The table lists the band gap and effective electron mass of 7 crystals that contain cadmium, all calculated with PBE in FLEUR MaX-R8.1.

| crystal | band gap (eV) | electron mass (mₑ) |
|---|---|---|
| BaCdF4 (P4/mmm) | 3.818 | 0.5 |
| CaZnCdS3 (P3m1) | 1.522 | 0.2 |
| MgCdS2 (R-3m) | 1.384 | 0.3 |
| La2CdS4 (spinel) | 1.146 | 0.3 |
| MgZnCdTe3 (P3m1) | 0.970 | 0.1 |
| RbScCdN2 (P-4m2) | 0.369 | 0.3 |
| MnCdS2 (P-3m1) | 0.312 | 0.8 |

In this table, the band gap and the effective electron mass show no clear relation.